## Table of density, mean nearest-neighbour distance and minimum direct gap for crystals that contain chlorine

Below you find the density, mean nearest-neighbour distance and minimum direct gap for 12 crystals that contain chlorine. The numbers are calculated values. We used PBE+D3(BJ) in SIESTA 5.4.2.

```
crystal    structure  density (g/cm³)  mean nearest-neighbour distance (Å)  minimum direct gap (eV)
BeCl2           Ibam             2.08                               2.0475                    6.518
Li6IClO2      P4/mmm             3.13                               2.1226                    4.427
LiCl       rock salt             2.18                               2.5286                    6.722
InAuCl4         C2/m             5.16                               2.5774                    1.069
CaCl2           R-3m             2.30                               2.7532                    5.568
AgCl       rock salt             5.63                               2.7654                    3.244
CaBrCl          P2/m             2.90                               2.7856                    4.652
Bi2S2ICl      Pmn2_1             6.60                               2.8043                    1.847
CsGeBr2Cl         Cm             4.00                               2.8507                    0.723
Na2BrCl         R-3m             2.81                               2.8548                    4.454
RbK5Cl6         C2/m             2.16                               3.1200                    5.237
K3BrCl2        P-6m2             2.29                               3.1755                    4.536
```

LiCl has the largest minimum direct gap in the table, at 6.722 eV. CsGeBr2Cl has the smallest minimum direct gap, at 0.723 eV. In most cases a larger minimum direct gap goes with a lower density. Compare AgCl with CsGeBr2Cl. The minimum direct gap is 3.244 eV for AgCl and 0.723 eV for CsGeBr2Cl. By the tendency, you would expect the opposite of what we find: the density of AgCl is higher, 5.63 g/cm³ against 4.00 g/cm³.